**Results: mean nearest-neighbour distance and surface energy of films that contain niobium**

Calculated values of mean nearest-neighbour distance and surface energy are given for 9 films that contain niobium. All calculations were carried out in SevenNet 0.13.0 at the SevenNet-l3i5 level.

```
crystal         crystal structure   film  mean nearest-neighbour distance (Å)  surface energy (J/m²)
LaNbSi2O8(100)              I-4m2  7.0 Å                               1.7429                    0.4
NbMoB4(11-20)              P6/mmm  7.7 Å                               1.9726                    1.7
Nb2C(11-20)             CdI2 type  6.3 Å                               2.1028                    2.6
TaNbC2(010)                  C2/m  6.3 Å                               2.1492                    2.5
NbC(110)                rock salt  7.9 Å                               2.1762                    2.5
TaNbP2(010)                    Cm  6.7 Å                               2.4452                    2.3
TiNbSi4(110)                 F222  8.3 Å                               2.5074                    2.3
Ta2NbRu3(110)              P4/mmm  8.7 Å                               2.6268                    1.8
TaNb(110)               CsCl type  7.0 Å                               2.7945                    2.0
```

No clear relation between mean nearest-neighbour distance and surface energy is apparent in this table.